## Screening films that contain yttrium by electron affinity and minimum direct gap

For each of 10 films that contain yttrium, we calculated the electron affinity and minimum direct gap with PBEsol, using VASP.

```
crystal          crystal structure                    film  electron affinity (eV)  minimum direct gap (eV)
Y2AlGaN4(010)                   Cm                   8.7 Å                   2.173                    1.505
YAlO3(100)                    Pnma                   5.3 Å                   2.525                    3.279
YAlN2(11-20)                  P3m1                   8.6 Å                   2.065                    1.841
YNbO4(010)                    C2/c                  16.4 Å                   3.853                    3.304
YScIn2N4(11-20)               R-3m                   6.7 Å                   3.785                    0.280
YZnPO(11-20)                  R-3m                   9.6 Å                   2.973                    1.189
NaYS2(11-20)                  R-3m                   9.8 Å                   2.919                    1.814
YScN2(11-20)                     –  8 Å, Sc at the surface                   1.829                    1.212
Y2SeC(11-20)                  R-3m                   7.4 Å                   2.635                    0.866
LaY3O6(010)                     Cm                   5.5 Å                   1.428                    2.533
```

Knowing the electron affinity of a crystal in this set tells us little about its minimum direct gap.